Below you'll find 9 crystals of space group P3m1 that contain nitrogen with their band gap and effective hole mass. These are calculated values. The method was WC, run in FLEUR. The geometries come from an earlier relaxation with PBE. That is not the method behind the values here. The mean atomic mass column comes straight from the formula, not from any calculation.

| crystal | band gap (eV) | hole mass (mₑ) | mean atomic mass (u) |
|---|---|---|---|
| ScAl2GaN4 | 2.727 | 0.651 | 28 |
| YAlN2 | 1.888 | 1.714 | 36 |
| YAl2GaN4 | 1.766 | 0.853 | 34 |
| Sc2AlInN4 | 1.591 | 0.598 | 36 |
| Sc2InBN4 | 1.038 | 0.554 | 34 |
| Al2GaInN4 | 1.010 | 0.609 | 37 |
| ZnSiN2 | 0.625 | 0.590 | 30 |
| B2PN | 0.333 | 0.326 | 17 |
| YScAlN3 | 0.314 | 0.422 | 34 |

Crystals with a larger effective hole mass mostly have a larger band gap as well. It is a tendency, not a strict rule. Against this, YAlN2 has a larger effective hole mass than ScAl2GaN4 (1.714 mₑ against 0.651 mₑ). Its band gap, 1.888 eV, is smaller than that of ScAl2GaN4, 2.727 eV. Sc2AlInN4 has an effective hole mass of 0.598 mₑ and ZnSiN2 one of 0.590 mₑ, nearly the same. The band gap is 1.591 eV for Sc2AlInN4 but 0.625 eV for ZnSiN2. Measured band gaps are usually larger than those calculated with WC.